For 13 crystals that contain lanthanum, we calculate the Debye temperature and formation energy with PET-MAD-S 1.6, running the calculations in UPET 0.3.1, and collect the results in the table below. The mean atomic mass does not come from the calculations. It follows directly from the chemical formula.

| crystal | structure | mean atomic mass (u) | elastic Debye temperature (K) | formation energy (eV/atom) |
|---|---|---|---|---|
| LaZn3Si2 | P6/mmm | 65 | 275.21 | -0.21 |
| BaLaAuSi3 | Amm2 | 93 | 273.63 | -0.70 |
| LaCd | CsCl type | 126 | 133.12 | -0.37 |
| LaYB4C4 | P4/m | 32 | 656.34 | -0.56 |
| LaTe | CsCl type | 133 | 184.84 | -1.58 |
| La4Mg3InAg8 | Pm-3m | 100 | 81.49 | -0.30 |
| LaH2 | fluorite | 47 | 352.57 | -0.71 |
| LaHg | CsCl type | 170 | 134.24 | -0.56 |
| LaN | rock salt | 76 | 415.32 | -1.65 |
| LaZn | CsCl type | 102 | 170.94 | -0.32 |
| La2YCd3 | P-3m1 | 117 | 173.94 | -0.37 |
| LaSnPb2 | P4/mmm | 168 | 134.99 | -0.58 |
| LaLuF6 | P2/m | 53 | 296.03 | -4.36 |

Sort the crystals by Debye temperature, and their mean atomic masses mostly run the other way. Compare LaTe with La4Mg3InAg8. The Debye temperature is higher for LaTe, 184.84 K against 81.49 K, and still the mean atomic mass of LaTe is higher: 133 u against 100 u. A further counterexample comes from LaN and LaLuF6. LaN carries the higher Debye temperature (415.32 K against 296.03 K), and still its mean atomic mass comes out higher, at 76 u compared with 53 u for LaLuF6. The Debye temperature ranges from 81.49 K for La4Mg3InAg8 up to 656.34 K for LaYB4C4.